# Density of states near the Fermi level and work function of films with (100) faces

The table lists the density of states near the Fermi level and work function of 15 films with (100) faces, calculated with PBE in CP2K. Before these calculations, the structures had been relaxed with PBEsol.

| crystal | crystal structure | film | DOS within 0.2 eV of the Fermi level (states/eV per atom) | work function (eV) |
|---|---|---|---|---|
| HfSi(100) | Pnma | 3.4 Å | 0.8 | 3.12 |
| ZrHfC2(100) | P4/nmm | 6.6 Å | 0.3 | 3.19 |
| Ta5Nb(100) | P2/m | 5.7 Å | 1.1 | 3.75 |
| ZrTiSi2(100) | Pmn2_1 | 7.4 Å | 0.6 | 3.81 |
| LaCu2Ge2(100) | I4/mmm | 6.3 Å | 0.5 | 3.87 |
| Zr2Hf2CuAu(100) | C2/m | 16.9 Å | 1.1 | 3.88 |
| TiSi2(100) | Fddd | 3.6 Å | 0.6 | 3.95 |
| TaW(100) | Cmmm | 14.4 Å | 0.9 | 3.98 |
| LaIrSi3(100) | I4mm | 6.4 Å | 0.4 | 4.12 |
| W2Mo3(100) | C2/m | 3.5 Å | 1.1 | 4.25 |
| CoPdSi2(100) | P2_1 | 9.2 Å | 0.4 | 4.62 |
| NbWO4(100) | P-42_1m | 7.4 Å | 0.1 | 4.78 |
| Al3NiRu2(100) | Cmmm | 6.2 Å | 0.7 | 4.90 |
| CoNiB2(100) | C2/m | 3.6 Å | 0.6 | 4.99 |
| Si3GeC2(100) | Imm2 | 4.7 Å | 0.6 | 5.26 |

ZrTiSi2(100) and Zr2Hf2CuAu(100) have nearly the same work function (3.81 eV and 3.88 eV) but clearly different values of density of states near the Fermi level (0.6 states/eV per atom and 1.1 states/eV per atom). In this table the work function and the density of states near the Fermi level show no clear relation.